# Calculated formation energy, density, lattice parameter c and volume per atom of crystals of space group Fmmm

Each of the 6 crystals of space group Fmmm in the table was calculated with vdW-DF-C09 in SIESTA, and the columns give the resulting formation energy, density, lattice parameter c and volume per atom.

| crystal | formation energy (eV/atom) | density (g/cm³) | c (Å) | volume per atom (Å³) |
|---|---|---|---|---|
| MnHg2Pb2 | 0.250 | 11.6 | 8.9210 | 25.010 |
| MnHg2Sn2 | 0.066 | 10.4 | 8.8921 | 22.207 |
| MnHg2Ge2 | 0.016 | 10.4 | 8.9937 | 19.186 |
| MnGa2Hg2 | -0.036 | 10.1 | 8.8328 | 19.494 |
| NbW2 | -0.063 | 15.6 | 13.5914 | 16.310 |
| TaW2 | -0.076 | 18.6 | 13.5274 | 16.352 |

The largest volume per atom in the table belongs to MnHg2Pb2 (25.010 Å³), the smallest to NbW2 (16.310 Å³). As a tendency, the formation energy grows with the volume per atom across these crystals. Compare MnGa2Hg2 and MnHg2Ge2: the volume per atom is 19.494 Å³ for MnGa2Hg2 and 19.186 Å³ for MnHg2Ge2, yet the formation energy of MnGa2Hg2, -0.036 eV/atom, is lower than that of MnHg2Ge2, 0.016 eV/atom. Replacing one element by the next in its group raises the volume per atom at each step: MnHg2Ge2 19.186 Å³, MnHg2Sn2 22.207 Å³, MnHg2Pb2 25.010 Å³.